### Density of states near the Fermi level and mean nearest-neighbour distance of crystals of space group Cmmm

Using r2SCAN in VASP, we computed the density of states near the Fermi level and mean nearest-neighbour distance of 8 crystals of space group Cmmm. The table summarizes what came out.

```
crystal     DOS within 0.2 eV of the Fermi level (states/eV per atom)  mean nearest-neighbour distance (Å)
V4CN3                                                            0.75                                2.031
BaPd3O4                                                          0.53                                2.126
ZrRu3N4                                                          0.87                                2.137
Al2Co                                                            0.39                                2.469
Al4NiPt2Rh                                                       0.37                                2.551
Al4CuPt2Ir                                                       0.35                                2.597
Ti4Al3Si                                                         0.68                                2.770
InCu2Sn                                                          0.32                                2.890
```

Sorting by mean nearest-neighbour distance and by density of states near the Fermi level gives broadly opposite orders, since crystals with a larger mean nearest-neighbour distance tend to have a lower density of states near the Fermi level. Ti4Al3Si and Al2Co go against this tendency. The mean nearest-neighbour distance of Ti4Al3Si (2.770 Å) is larger than that of Al2Co (2.469 Å), yet its density of states near the Fermi level (0.68 states/eV per atom) is higher than the density of states near the Fermi level of Al2Co (0.39 states/eV per atom). With almost equal mean nearest-neighbour distance, 2.126 Å for BaPd3O4 and 2.137 Å for ZrRu3N4, the two crystals still differ clearly in density of states near the Fermi level, at 0.53 states/eV per atom and 0.87 states/eV per atom.